# Calculated maximum atomic spin moment, maximum gap near the Fermi level and distance to the site's neighbours of point defects in crystals that contain silicon

The table lists maximum atomic spin moment, maximum gap near the Fermi level and distance to the site's neighbours for 11 point defects in crystals that contain silicon, calculated with r2SCAN+D4 in the unnamed code.

```
crystal      crystal structure                      defect  max. spin moment of an atom (μB)  max. gap near the Fermi level (eV)  mean distance to neighbours (Å)
BaSi2                     Pnma                    6.25% Cl                             0.127                               0.306                           3.1412
CdCuAgSiTe4                I-4  Bi-doped, cell of 40 atoms                             0.087                               0.584                           2.9452
ZnAg2SiTe4                 I-4  Bi-doped, cell of 40 atoms                             0.111                               0.824                           2.9418
ZnAg2SiS4                   Pc  In-doped, cell of 32 atoms                             0.225                               1.185                           2.6275
SiSe2                     Ibam  Sb-doped, cell of 48 atoms                             0.196                               1.200                           2.6156
SiS2                     I-42d  Bi-doped, cell of 48 atoms                             0.137                               1.725                           2.5791
SiC                        R3m                    14.3% Bi                             0.481                               0.441                           2.4207
SiN2                      Pa-3  Cl-doped, cell of 48 atoms                             0.268                               2.656                           2.0887
ZnSiN2                  Pna2_1  Cu-doped, cell of 32 atoms                             0.563                               2.866                           2.0397
Mg2SiO4                  P-3m1   N-doped, cell of 42 atoms                             0.478                               4.641                           1.6740
Si2CO6                      C2   N-doped, cell of 54 atoms                             0.257                               2.247                           1.5453
```

Cu-doped ZnSiN2 has the largest maximum atomic spin moment in the table (0.563 μB), and Bi-doped CdCuAgSiTe4 has the smallest maximum atomic spin moment (0.087 μB). On the whole, the distance to the site's neighbours is smaller for crystals whose maximum atomic spin moment is larger. An exception: SiC with 14.3% Bi has a larger maximum atomic spin moment than N-doped Si2CO6 (0.481 μB against 0.257 μB), yet its distance to the site's neighbours is larger (2.4207 Å against 1.5453 Å). Likewise, In-doped ZnAg2SiS4 has a larger maximum atomic spin moment than Bi-doped SiS2 (0.225 μB vs. 0.137 μB), while its distance to the site's neighbours is larger (2.6275 Å vs. 2.5791 Å). Close in maximum atomic spin moment (0.481 μB, 0.478 μB), SiC with 14.3% Bi and N-doped Mg2SiO4 are clearly apart in distance to the site's neighbours (2.4207 Å, 1.6740 Å).